Listed below are 12 crystals that contain oxygen together with their refractive index and birefringence. Each value is the result of a PBEsol calculation performed in VASP.

| crystal | long-wavelength refractive index | birefringence, extraordinary less ordinary index |
|---|---|---|
| Na2InH4ClO4 (P4/nmm) | 1.616 | −0.03 |
| KGaSiO4 (P6_3) | 1.630 | −0.02 |
| AlNO4 (P3_121) | 1.733 | 0.03 |
| BaCaMgTeO6 (F-43m) | 1.979 | 0.00 |
| LiGaO2 (I4_1/amd) | 2.002 | 0.00 |
| YTaO4 (I-4m2) | 2.123 | −0.11 |
| Zn2GeO4 (spinel) | 2.152 | 0.00 |
| ScGa2InO6 (R3) | 2.163 | −0.06 |
| TiSiO4 (I-4m2) | 2.241 | 0.07 |
| Ba2TiSnO6 (P4mm) | 2.265 | −0.06 |
| Zr3TiO8 (P-43m) | 2.421 | 0.00 |
| Yb2Ti2O7 (Fd-3m) | 2.452 | 0.00 |

For the crystals listed, the refractive index gives no reliable indication of the birefringence. For the 4 crystals that contain titanium, the refractive index averages 2.345. The corresponding figure for the other crystals is 1.925.